This table covers 8 molybdenum vacancies. For each crystal it gives the maximum shift of a host atom and defect formation energy. The values come from calculations with PET-OMAD-S in UPET 0.3.1.

| crystal | crystal structure | defect | max. shift of a host atom (Å) | defect formation energy (eV) |
|---|---|---|---|---|
| ReMo3 | P4/mmm | Mo vacancy (next to 8 Mo), cell of 31 atoms | 0.04 | 2.36 |
| WMoSi4 | Cmmm | Mo vacancy, cell of 35 atoms | 0.05 | 3.83 |
| Mo3B2 | P4/mbm | Mo vacancy (12-fold site), cell of 29 atoms | 0.06 | 1.67 |
| TiMoC | P3m1 | Mo vacancy, cell of 26 atoms | 0.09 | 4.30 |
| Al5Mo | R-3c | Mo vacancy, cell of 47 atoms | 0.09 | 1.62 |
| TaV2MoC4 | C2/m | Mo vacancy, cell of 31 atoms | 0.09 | 2.83 |
| Be2Mo | P6_3/mmc | Mo vacancy, cell of 35 atoms | 0.10 | 2.84 |
| MoSiGe | I4mm | Mo vacancy, cell of 26 atoms | 0.11 | 3.16 |

No crystal in the table has a maximum shift of a host atom above that of the Mo vacancy in MoSiGe, which is 0.11 Å. No crystal has one below that of the Mo vacancy in ReMo3, which is 0.04 Å. There is no clear link between the maximum shift of a host atom and the defect formation energy in this set.